Below are calculated density, bulk modulus, longitudinal speed of sound and formation energy for 10 crystals of space group R3 that contain oxygen. Method: MACE-MPA-0, program: MACE.

```
crystal     density (g/cm³)  bulk modulus (GPa)  longitudinal speed of sound (km/s)  formation energy (eV/atom)
LiAuIr2O6             10.28                 169                                4.72                       -0.75
LiAgIr2O6              9.01                 160                                5.07                       -0.86
LiCuIr2O6              8.91                 175                                5.27                       -0.99
ZnCuPb2O6              8.47                 123                                4.43                       -1.01
MgHf2ZnO6              7.60                 149                                5.39                       -3.05
Mg2HfSnO6              6.24                 149                                6.32                       -2.76
Zr4TeS3O4              5.55                 117                                5.55                       -2.39
MgTiZnSnO6             5.16                 121                                6.11                       -2.37
MgTi2CdO6              4.84                 142                                6.71                       -2.73
CaMgSiCO6              2.77                  77                                6.56                       -2.51
```

The bulk modulus runs from 77 GPa for CaMgSiCO6 up to 175 GPa for LiCuIr2O6. Bulk modulus and density tend to move together here. The crystals with a higher bulk modulus mostly show a higher density.

Compare Mg2HfSnO6 and ZnCuPb2O6: Mg2HfSnO6 has a bulk modulus of 149 GPa and ZnCuPb2O6 one of 123 GPa, so Mg2HfSnO6 has the higher bulk modulus. Its density is lower, though: 6.24 g/cm³ for Mg2HfSnO6, 8.47 g/cm³ for ZnCuPb2O6. Mean bulk modulus: 168 GPa for the 3 crystals that contain iridium, 125 GPa for all others. A similar bulk modulus doesn't mean a similar density. ZnCuPb2O6 has 123 GPa and MgTiZnSnO6 has 121 GPa, but their density comes out at 8.47 g/cm³ and 5.16 g/cm³.